Listed below are 17 lead-doped crystals with their maximum gap near the Fermi level and substitution energy, as calculated with PBE in the unnamed plane-wave code.

```
crystal       crystal structure                                                               defect  max. gap near the Fermi level (eV)  substitution energy (eV)
GaCuSiO4                     Cc                                           Pb-doped, cell of 42 atoms                               0.769                       0.0
InCuSe2                   P-4m2                                           Pb-doped, cell of 32 atoms                               0.247                       0.9
Ba2NaCu2AgO4                P-1                                           Pb-doped, cell of 30 atoms                               0.504                       1.1
AlAgSe2              I2_12_12_1  Pb-doped, −1.5% biaxial strain in the (100) plane, cell of 32 atoms                               0.877                       1.4
InCuO2                     R-3m                                           Pb-doped, cell of 28 atoms                               1.122                       1.8
Y3In2N5                    R-3m                                           Pb-doped, cell of 30 atoms                               0.625                       2.0
GaP                    wurtzite                                           Pb-doped, cell of 36 atoms                               0.488                       2.2
AlGa3P4                    Amm2                                           Pb-doped, cell of 32 atoms                               0.754                       2.2
ZnSnF6                       Pm                                           Pb-doped, cell of 32 atoms                               1.464                       2.7
SrHfO3                   I4/mcm                                           Pb-doped, cell of 40 atoms                               4.047                       4.1
ScAl3C3                P6_3/mmc                                           Pb-doped, cell of 56 atoms                               0.441                       4.2
AlGa2N3                  P6_3mc                                           Pb-doped, cell of 36 atoms                               1.115                       4.2
BaSrTi2O6                  P4mm                                           Pb-doped, cell of 40 atoms                               1.831                       4.2
AlGa5N6                    P3m1                                           Pb-doped, cell of 48 atoms                               1.239                       4.5
KAlF4                     I-4m2                                           Pb-doped, cell of 48 atoms                               5.333                       4.5
ScAlMgO4                    R3m                                           Pb-doped, cell of 28 atoms                               2.162                       7.4
ScPO4                       I-4                                           Pb-doped, cell of 24 atoms                               4.071                       7.6
```

A larger maximum gap near the Fermi level mostly went together with a higher substitution energy. Compared with Pb-doped ScAl3C3, Pb-doped InCuO2 had a larger maximum gap near the Fermi level, 1.122 eV against 0.441 eV, but a lower substitution energy, 1.8 eV against 4.2 eV, contrary to the tendency. Pb-doped GaCuSiO4 and Pb-doped GaP likewise did not follow the tendency: with 0.769 eV against 0.488 eV, Pb-doped GaCuSiO4 had the larger maximum gap near the Fermi level, while its substitution energy was lower, at 0.0 eV against 2.2 eV for Pb-doped GaP. For Pb-doped SrHfO3 the maximum gap near the Fermi level came to 4.047 eV and for Pb-doped ScPO4 to 4.071 eV, almost the same, yet the substitution energy was 4.1 eV for Pb-doped SrHfO3 and 7.6 eV for Pb-doped ScPO4. Pb-doped ScPO4 showed the highest substitution energy in the table (7.6 eV), while the lowest substitution energy, 0.0 eV, was found for Pb-doped GaCuSiO4. Taken separately, the 3 crystals that contain scandium averaged 6.4 eV in substitution energy, while the others averaged 2.6 eV.

All defects were neutral. Their energies referred to atoms exchanged with the pure elements.